### Table of minimum direct gap, ionisation energy and electron affinity for films with (10-10) faces that contain arsenic

Below are minimum direct gap, ionisation energy and electron affinity for 11 films with (10-10) faces that contain arsenic. Every value is a calculated result. The calculations used HSE06@PBE and were run in GPAW. The crystal structures were relaxed beforehand with PBEsol.

| crystal | crystal structure | film | minimum direct gap (eV) | ionisation energy (eV) | electron affinity (eV) |
|---|---|---|---|---|---|
| GaAs(10-10) | wurtzite | 3.5 Å | 2.544 | 5.7 | 3.24 |
| AlAs(10-10) | wurtzite | 17.4 Å | 2.361 | 5.7 | 3.52 |
| Al6SbAs3P2(10-10) | P31m | 18.1 Å | 2.197 | 5.7 | 3.57 |
| Al6SbAs5(10-10) | P31m | 18.3 Å | 2.062 | 5.5 | 3.58 |
| Al3In3SbAs3P2(10-10) | P31m | 12.4 Å | 1.857 | 5.4 | 3.70 |
| Ga3As2P(10-10) | P6_3mc | 10.2 Å | 1.697 | 5.3 | 3.59 |
| AlGa3In2As6(10-10) | P31m | 12.3 Å | 1.635 | 5.3 | 3.68 |
| Ga5InAs6(10-10) | P31m | 18.2 Å | 1.455 | 5.2 | 3.78 |
| Ga3Sb2As(10-10) | – | 11 Å, As at the surface | 1.105 | 5.0 | 3.92 |
| Li6SbAs(10-10) | R-3m | 6.5 Å | 1.091 | 3.7 | 2.60 |
| Ga3SbAs2(10-10) | – | 10 Å, Sb at the surface | 0.951 | 4.4 | 3.65 |

The minimum direct gap and the ionisation energy mostly rise together. Where the minimum direct gap is larger, the ionisation energy is usually higher too. Compare Li6SbAs(10-10) with Ga3SbAs2(10-10). The minimum direct gap is 1.091 eV for Li6SbAs(10-10) and 0.951 eV for Ga3SbAs2(10-10), so it is larger for Li6SbAs(10-10). The ionisation energy is 3.7 eV for Li6SbAs(10-10) and 4.4 eV for Ga3SbAs2(10-10), which is lower for Li6SbAs(10-10).

For Ga3Sb2As(10-10) the minimum direct gap is 1.105 eV, and for Li6SbAs(10-10) it is 1.091 eV. These are close. The ionisation energy is 5.0 eV and 3.7 eV, which is a clear difference. For GaAs(10-10), the minimum direct gap is 2.544 eV. No other crystal in the table reaches this value. At the other end, Ga3SbAs2(10-10) has the smallest minimum direct gap, 0.951 eV. Averaged over the 5 crystals that contain aluminium, the minimum direct gap is 2.022 eV. Averaged over the others, it is 1.474 eV.